We calculated the density of states near the Fermi level and maximum atomic spin moment of 8 films with (0001) faces with LDA, using GPAW, and collect the results in the table below.

| crystal | crystal structure | film | DOS within 0.2 eV of the Fermi level (states/eV per atom) | max. spin moment of an atom (μB) |
|---|---|---|---|---|
| Ni(0001) | – | 8 Å, Ni at the surface | 1.94 | 0.7 |
| NiPd(0001) | – | 8 Å, Pd at the surface | 1.36 | 0.8 |
| Mn3Ga(0001) | P6_3/mmc | 6.1 Å | 1.35 | 0.3 |
| Fe3Ge(0001) | P6_3/mmc | 8.1 Å | 1.21 | 1.8 |
| NiCu(0001) | – | 8 Å, Cu at the surface | 1.19 | 0.4 |
| FeNi(0001) | – | 8 Å, Fe at the surface | 1.15 | 2.1 |
| MnW3(0001) | R-3m | 5.3 Å | 0.85 | 2.2 |
| Li2Mn(0001) | – | 15 Å, Mn at the surface | 0.78 | 3.7 |

The maximum atomic spin moment and the density of states near the Fermi level are inversely correlated: where the maximum atomic spin moment is larger, the density of states near the Fermi level is usually lower. This trend is not without exceptions. Ni(0001) has a larger maximum atomic spin moment than Mn3Ga(0001) (0.7 μB against 0.3 μB), yet its density of states near the Fermi level is higher (1.94 states/eV per atom against 1.35 states/eV per atom). With a density of states near the Fermi level of 1.94 states/eV per atom, Ni(0001) stands at the upper end of the range, while Li2Mn(0001), at 0.78 states/eV per atom, marks the lower end.